**Data for point defects in crystals that contain sulfur: substitution energy, distance to the site's neighbours and change in volume per atom**

The table lists the substitution energy, distance to the site's neighbours and change in volume per atom of 12 point defects in crystals that contain sulfur, calculated with PBE in the unnamed code.

| crystal | crystal structure | defect | substitution energy (eV) | mean distance to neighbours (Å) | change in volume (%) |
|---|---|---|---|---|---|
| ZnSiCS | R3m | P-doped, cell of 28 atoms | -1.699 | 2.1461 | 3.7 |
| Co2NiS4 | I4_1/amd | Si-doped, cell of 28 atoms | -0.204 | 2.2981 | 1.3 |
| MnS | I-4m2 | Ga-doped, cell of 32 atoms | 0.733 | 2.3701 | 0.1 |
| CdCu2SnS4 | I-42m | P-doped, cell of 32 atoms | 1.054 | 2.3816 | 0.0 |
| MgNi4S8 | R-3m | Zn-doped, cell of 26 atoms | -0.475 | 2.4365 | 2.5 |
| Zn3Cd3Se2S4 | P3m1 | As-doped, cell of 36 atoms | 2.318 | 2.5438 | 0.7 |
| CuAsS | Pnma | Te-doped, cell of 24 atoms | 0.640 | 2.5758 | 3.2 |
| TiSn3S8 | R-3m | Sb-doped, cell of 48 atoms | 0.533 | 2.6134 | 0.2 |
| HgS | P3_221 | Sb-doped, cell of 24 atoms | 1.224 | 2.6875 | 2.2 |
| Zn3SeS2 | P3m1 | I-doped, cell of 48 atoms | 2.101 | 2.7944 | 2.5 |
| Mg4ZnHgSe2S4 | Cm | I-doped, cell of 24 atoms | 1.760 | 2.9365 | 5.3 |
| Mg3TeS2 | P3m1 | Sb-doped, cell of 24 atoms | 3.291 | 3.0014 | 2.4 |

Extremes of distance to the site's neighbours: maximum 3.0014 Å (Sb-doped Mg3TeS2), minimum 2.1461 Å (P-doped ZnSiCS). The table shows a broad positive relation between distance to the site's neighbours and substitution energy: a larger distance to the site's neighbours usually accompanies a higher substitution energy. A deviation: Sb-doped TiSn3S8 has distance to the site's neighbours 2.6134 Å and substitution energy 0.533 eV, while P-doped CdCu2SnS4 has distance to the site's neighbours 2.3816 Å and substitution energy 1.054 eV. Although the distance to the site's neighbours of Sb-doped TiSn3S8 is larger, its substitution energy is lower. Within the table, the 3 crystals that contain magnesium show a mean distance to the site's neighbours of 2.7915 Å, compared with 2.4901 Å for those that do not.

The defect energies given are for neutral defects, with atoms exchanged with the pure elements.